**Crystals that contain indium and their calculated mean nearest-neighbour distance and effective hole mass**

We consider 11 crystals that contain indium. Their mean nearest-neighbour distance and effective hole mass, given in the table, are results of rSCAN calculations carried out in GPAW.

| crystal | mean nearest-neighbour distance (Å) | hole mass (mₑ) |
|---|---|---|
| ZnIn2Te4 (I-4) | 2.705 | 0.24 |
| InBSbP (P3m1) | 2.206 | 0.19 |
| AlInAsP (Pmm2) | 2.454 | 0.23 |
| YInSi2O7 (C2) | 1.734 | 2.48 |
| KInS2 (R-3m) | 2.784 | 0.71 |
| AlGa2InP4 (Pm) | 2.387 | 0.30 |
| ZnGaInTe4 (I-4) | 2.670 | 0.24 |
| Al2InSbAs2 (I-4m2) | 2.544 | 0.18 |
| In3AsP2 (P3m1) | 2.567 | 0.11 |
| AlIn2As3 (I-4m2) | 2.555 | 0.12 |
| Al2InSbP2 (I-4m2) | 2.475 | 0.24 |

For these crystals, knowing the mean nearest-neighbour distance tells us little about the effective hole mass.